# Films that contain phosphorus: mean nearest-neighbour distance and surface energy

In this section I turn to 12 films that contain phosphorus. Their mean nearest-neighbour distance and surface energy, as listed below, come from calculations with PET-MAD-S 1.6 that I carried out in UPET 0.3.1.

```
crystal	crystal structure	film	mean nearest-neighbour distance (Å)	surface energy (J/m²)
GaPO4(110)	C222_1	5.0 Å	1.5884	0.61
Ga5Sb2As2P(100)	Imm2	6.3 Å	2.4465	0.65
In5As3P2(11-20)	R3m	4.2 Å	2.5389	0.52
InBAsP(100)	Pmn2_1	3.7 Å	2.0742	0.57
SrSnP(100)	P4/nmm	4.3 Å	2.5907	0.72
Al6As5P(10-10)	P31m	12.1 Å	2.4108	0.78
AlGa2InP4(010)	Cm	5.9 Å	2.3512	0.81
AlB3PN3(010)	Cm	5.6 Å	1.5391	1.07
GaAlP2(11-20)	R3m	7.7 Å	2.3302	0.95
HfMoP2(010)	Imm2	6.8 Å	2.4799	2.30
ScP(11-20)	P6_3/mmc	5.5 Å	2.5477	1.62
Mg3P2(111)	Pn-3m	7.0 Å	2.5125	0.52
```

The surface energy gives little indication of the mean nearest-neighbour distance here. The two do not appear to be related in any clear way.